Crystals of space group Cmmm: minimum direct gaps

Using GPAW and the HSE06@PBE method, we computed the minimum direct gaps for 13 crystals of space group Cmmm, and the table gathers them in one place. Before these calculations, each structure was relaxed with another method, r2SCAN. Only the mean atomic mass does not come from the calculations, since it is determined by the formula.

| crystal | mean atomic mass (u) | minimum direct gap (eV) |
|---|---|---|
| ZrSi3O8 | 25.3 | 3.35 |
| SnSiO4 | 35.1 | 4.13 |
| ZnGeO2 | 42.5 | 1.81 |
| LaNbO4 | 49.3 | 4.52 |
| BaSrZr2O6 | 50.3 | 5.28 |
| W2MoO9 | 50.6 | 2.60 |
| Sr2Cl2O | 52.4 | 5.44 |
| HfGeO4 | 52.5 | 3.44 |
| Tl6SiGeF14 | 72.4 | 4.66 |
| ZrSn2Pb3O9 | 72.9 | 3.81 |
| SnBrCl | 78.0 | 2.57 |
| HfSn2Pb3O9 | 78.8 | 3.82 |
| Pb2OF2 | 93.7 | 2.57 |

The minimum direct gap ranges from 1.81 eV for ZnGeO2 up to 5.44 eV for Sr2Cl2O. The minimum direct gap does not appear to follow the mean atomic mass in any clear way for this set of crystals. Compare BaSrZr2O6 and W2MoO9. Their mean atomic mass hardly differs, at 50.3 u and 50.6 u, while their minimum direct gap is clearly apart, at 5.28 eV and 2.60 eV.

Calculations of this kind do not show whether all of these crystals can actually be made, and some of them exist only on paper.